**Calculated density of states near the Fermi level and work function of films that contain nickel**

The data set covers 12 films that contain nickel. For each of them it gives the density of states near the Fermi level and work function, calculated with PBEsol using VASP.

```
crystal         crystal structure                    film  DOS within 0.2 eV of the Fermi level (states/eV per atom)  work function (eV)
NiRh2(110)                      –  8 Å, Ni at the surface                                                      1.705               4.705
AlNi3(311)             Cu3Au type                   5.3 Å                                                      1.157               4.579
TiNi(010)                  P2_1/m                   8.0 Å                                                      1.098               4.326
Y2NiCuGe(100)                   –  8 Å, Cu at the surface                                                      0.820               3.748
NbAlNi2(110)              Heusler                   4.2 Å                                                      0.789               4.559
CoNiB2(001)                P2_1/m                   5.3 Å                                                      0.650               4.691
AlNi2As(010)               Pmc2_1                   5.6 Å                                                      0.580               4.581
LaNiBP(100)                P4/nmm                   6.0 Å                                                      0.575               3.563
CdNiSn2(10-10)              P-3m1                  14.6 Å                                                      0.467               4.300
HfNiSiGe(100)              Pmn2_1                   7.8 Å                                                      0.446               4.244
NiPdSi(10-10)               P-62m                   5.3 Å                                                      0.423               4.769
Be3Ni(100)                 I4/mmm                   7.8 Å                                                      0.308               4.653
```

At the top end of the density of states near the Fermi level range stands NiRh2(110) with 1.705 states/eV per atom. The bottom end is Be3Ni(100) with 0.308 states/eV per atom. Sorting the entries by work function does not put them in any recognisable order of density of states near the Fermi level. NiRh2(110) and CoNiB2(001) have nearly the same work function (4.705 eV and 4.691 eV) but clearly different density of states near the Fermi level: 1.705 states/eV per atom against 0.650 states/eV per atom.